The table holds change in volume per atom and distance to the site's neighbours for 13 point defects in crystals that contain phosphorus. The values come from GFN1-xTB calculations run in tblite.

| crystal | crystal structure | defect | change in volume (%) | mean distance to neighbours (Å) |
|---|---|---|---|---|
| B2PN | R3m | C-doped, cell of 28 atoms | -5.3 | 1.6232 |
| B4PN3 | Pmm2 | C-doped, cell of 32 atoms | -4.8 | 1.6197 |
| AlInP2 | Cm | 16.7% Zn | 0.0 | 2.5805 |
| GaAlP2 | Cm | Ge-doped, cell of 24 atoms | 0.4 | 2.5259 |
| Al2Ga5As6P | R3m | Zn-doped, cell of 42 atoms | 0.5 | 2.5516 |
| In5As2P3 | Imm2 | Pb-doped, cell of 30 atoms | 1.4 | 2.6622 |
| Al2GaP3 | Imm2 | Ge-doped, −2% biaxial strain in the (100) plane, cell of 30 atoms | 1.4 | 2.4893 |
| B5PN4 | R3m | 25% C | 1.4 | 1.6237 |
| Al4Ga2As5P | P3m1 | 25% Hg | 1.5 | 2.6659 |
| B3PN2 | P3m1 | Ge-doped, cell of 24 atoms | 1.6 | 1.9673 |
| In4AsP3 | Amm2 | Sn-doped, cell of 32 atoms | 1.7 | 2.7729 |
| Ga4As3P | Amm2 | Te-doped, −1.5% biaxial strain in the (001) plane, cell of 32 atoms | 2.3 | 2.7130 |
| In2AsP | P-4m2 | 12.5% Pb | 2.3 | 2.6847 |

- Crystals with a larger change in volume per atom mostly have a larger distance to the site's neighbours as well.
- Compare B5PN4 with 25% C with AlInP2 with 16.7% Zn: change in volume per atom 1.4 % against 0.0 %, distance to the site's neighbours 1.6237 Å against 2.5805 Å. The change in volume per atom of B5PN4 with 25% C is larger, yet its distance to the site's neighbours is smaller.
- Of all entries, Sn-doped In4AsP3 has the largest distance to the site's neighbours, at 2.7729 Å, and C-doped B4PN3 the smallest, at 1.6197 Å.
- Mean distance to the site's neighbours: 1.7085 Å for the 4 crystals that contain boron, 2.6273 Å for the rest.